### Crystals of three elements: minimum optical phonon frequency, maximum zone-centre phonon frequency without LO shift and mean nearest-neighbour distance

Calculated minimum optical phonon frequency, maximum zone-centre phonon frequency without LO shift and mean nearest-neighbour distance of 10 crystals of three elements (PBE, VASP).

| crystal | structure | min. optical phonon at Γ (cm⁻¹) | max. phonon at Γ, no LO shift (cm⁻¹) | mean nearest-neighbour distance (Å) |
|---|---|---|---|---|
| KCuO | half-Heusler | -108 | 270 | 2.5499 |
| AlSb2P3 | P-3m1 | -59 | 264 | 2.6883 |
| MgZn3S4 | Pmm2 | 74 | 359 | 2.3712 |
| MgCN2 | R-3m | 250 | 2120 | 1.4788 |
| ZnAl2Se4 | I-4 | 80 | 361 | 2.4348 |
| VCu3S4 | P-43m | 93 | 437 | 2.2523 |
| KHgCl3 | cubic perovskite | -42 | 214 | 2.8906 |
| KTaO3 | Amm2 | 22 | 518 | 2.1494 |
| Zn4TeS3 | Cm | 50 | 293 | 2.4012 |
| HgAs2O6 | P-31m | 89 | 684 | 1.9300 |

The mean nearest-neighbour distance ranges from 1.4788 Å for MgCN2 to 2.8906 Å for KHgCl3. A higher maximum zone-centre phonon frequency without LO shift tends to go with a smaller mean nearest-neighbour distance, with some exceptions. Compared with MgZn3S4, ZnAl2Se4 has the higher maximum zone-centre phonon frequency without LO shift (361 cm⁻¹ against 359 cm⁻¹), yet its mean nearest-neighbour distance of 2.4348 Å is larger than the 2.3712 Å of MgZn3S4.

A negative phonon frequency in the table marks an imaginary mode, which means that the structure is not stable as given.